Results for crystals that contain bromine: mean nearest-neighbour distance and band gap

Entries: 7 crystals that contain bromine. Columns: mean nearest-neighbour distance and band gap, as calculated with PBEsol in Quantum ESPRESSO 7.5.

```
crystal,structure,mean nearest-neighbour distance (Å),band gap (eV)
Cu5Br4F,I4/mmm,2.3472,0.00
Al2PBr,Pmn2_1,2.3669,1.25
CoBr3,ReO3 type,2.4326,0.00
Cu2BrCl,Amm2,2.5058,0.00
K3NaBr2O,I4mm,2.5965,1.06
CsMgBr3,P6_3/mmc,2.8833,4.09
K5BrCl4,R-3m,3.1411,4.55
```

In most cases a larger band gap comes with a larger mean nearest-neighbour distance. The comparison between Al2PBr and Cu2BrCl breaks the pattern. The band gap is 1.25 eV for Al2PBr and 0.00 eV for Cu2BrCl, but the mean nearest-neighbour distance of Al2PBr, 2.3669 Å, is smaller than the 2.5058 Å found for Cu2BrCl. The mean nearest-neighbour distance ranges from 2.3472 Å for Cu5Br4F to 3.1411 Å for K5BrCl4.